Listed here are 15 crystals that contain germanium together with their maximum zone-centre phonon frequency without LO shift, density and formation energy, which were computed with PET-MAD-S 1.6 using UPET.

```
crystal            max. phonon at Γ, no LO shift (cm⁻¹)  density (g/cm³)  formation energy (eV/atom)
GeSnPb2C2 (P3m1)                                  539.7            8.074                      1.0273
GePb2C (Pmn2_1)                                   459.2            8.367                      0.9116
GeSn2C (Pmn2_1)                                   557.8            6.218                      0.5257
Si5Ge4PbC2 (Pm)                                   839.6            4.952                      0.3329
Si2Ge3Pb5 (Cm)                                    341.5            6.955                      0.2788
Hf2Si3Ge5 (R3m)                                   393.8            5.598                      0.1906
WGeTe8 (P422)                                     174.9            6.517                      0.1162
Si3Ge3P8 (C2)                                     487.2            3.346                      0.1115
GeSn5N8 (R-3m)                                    774.4            7.299                      0.0713
ZnGeCS (Pmm2)                                     712.7            4.862                      0.0207
GeSnTeSe (Pmm2)                                   169.8            5.724                     -0.1773
CaGeN2 (R-3m)                                     981.4            3.281                     -0.3368
ThCu2Ge2 (I4/mmm)                                 232.8            9.623                     -0.5207
Zr4HgGeC2 (P-6m2)                                 546.7            7.941                     -0.8378
K2GeBr6 (P4/mnc)                                  220.7            3.761                     -1.3513
```

The values give no clear sign that the density depends on the maximum zone-centre phonon frequency without LO shift here. Among the entries, CaGeN2 has the highest maximum zone-centre phonon frequency without LO shift at 981.4 cm⁻¹, while GeSnTeSe has the lowest, at 169.8 cm⁻¹.